# The outward shift of the neighbours and maximum shift of a host atom of selected point defects in crystals that contain arsenic, as calculated

The data set covers 14 point defects in crystals that contain arsenic. For each of them the outward shift of the neighbours and maximum shift of a host atom were calculated in MACE with MACE-MPA-0, and the results are listed in the table.

| crystal | crystal structure | defect | mean outward shift of neighbours (Å) | max. shift of a host atom (Å) |
|---|---|---|---|---|
| Al2Ga3Sb4As | R3m | Sb-on-Ga antisite (site 3 of 3), cell of 30 atoms | 0.196 | 0.237 |
| Nb6AsP5 | C2 | Nb vacancy (site 1 of 4), cell of 35 atoms | −0.042 | 0.059 |
| BaCu4As2 | R-3m | As vacancy, cell of 27 atoms | −0.204 | 1.623 |
| Ga6AsP5 | P3m1 | P vacancy (site 3 of 5), cell of 47 atoms | −0.369 | 0.591 |
| In4Sb2AsP | R3m | As vacancy, cell of 31 atoms | −0.474 | 1.121 |
| AlGa2As2P | Imm2 | P-on-Ga antisite, cell of 30 atoms | −0.066 | 0.073 |
| Al8SbAs7 | C2 | Al-on-As antisite (site 1 of 4), cell of 32 atoms | 0.088 | 0.108 |
| Al3SbAsP | P3m1 | Sb vacancy, cell of 23 atoms | −0.405 | 0.577 |
| GaIn3Sb2As2 | Pm | In vacancy (site 1 of 3), cell of 31 atoms | −0.427 | 0.660 |
| Ga5In2As7 | Cm | As vacancy (site 2 of 7), cell of 27 atoms | −0.421 | 0.970 |
| GaAs | wurtzite | Ga-on-As antisite, cell of 36 atoms | −0.013 | 0.030 |
| RuSbAs | Pmn2_1 | Sb vacancy, −1% biaxial strain in the (010) plane, cell of 23 atoms | 0.120 | 0.183 |
| GaInBiAs | R3m | As-on-Bi antisite, cell of 28 atoms | −0.186 | 0.194 |
| Al5GaSb4As2 | C2 | As-on-Al antisite (site 2 of 5), cell of 36 atoms | 0.077 | 0.090 |

Among the crystals listed, the largest outward shift of the neighbours belongs to the Sb-on-Ga antisite in Al2Ga3Sb4As (0.196 Å) and the smallest outward shift of the neighbours to the As vacancy in In4Sb2AsP (−0.474 Å). A larger outward shift of the neighbours mostly goes together with a smaller maximum shift of a host atom in this set, with some exceptions. One departure from this trend is the Sb-on-Ga antisite in Al2Ga3Sb4As: its outward shift of the neighbours of 0.196 Å is larger than that of the Nb vacancy in Nb6AsP5 (−0.042 Å), yet its maximum shift of a host atom, 0.237 Å, is larger than the 0.059 Å of the Nb vacancy in Nb6AsP5. For the 4 crystals that contain indium, the mean outward shift of the neighbours comes to −0.377 Å, against −0.062 Å for the other entries.